# A table of crystals with the zinc-blende structure: minimum direct gaps

Using rSCAN in Quantum ESPRESSO 7.5, we calculated the minimum direct gaps of 8 crystals with the zinc-blende structure, and the results are collected in the table below. The crystal structures had already been relaxed with r2SCAN before these calculations were made. The mean atomic mass needs no calculation of this kind, as it follows from the formula alone.

\begin{tabular}{lrr}
\hline
crystal & minimum direct gap (eV) & mean atomic mass (u) \\
\hline
RuSi & 0.414 & 64.6 \\
CdS & 1.349 & 72.2 \\
CuI & 1.662 & 95.2 \\
AgI & 1.730 & 117.4 \\
ZnS & 2.636 & 48.7 \\
BP & 3.590 & 20.9 \\
SiC & 5.083 & 20.0 \\
BeS & 6.208 & 20.5 \\
\hline
\end{tabular}

For minimum direct gap, BeS sits at the upper end of the table with 6.208 eV and RuSi at the lower end with 0.414 eV. As a loose trend, the minimum direct gap is smaller in those crystals whose mean atomic mass is higher. The comparison of AgI with RuSi goes against the trend. With 117.4 u to 64.6 u, AgI has the higher mean atomic mass, but with 1.730 eV to 0.414 eV, its minimum direct gap is the larger of the two.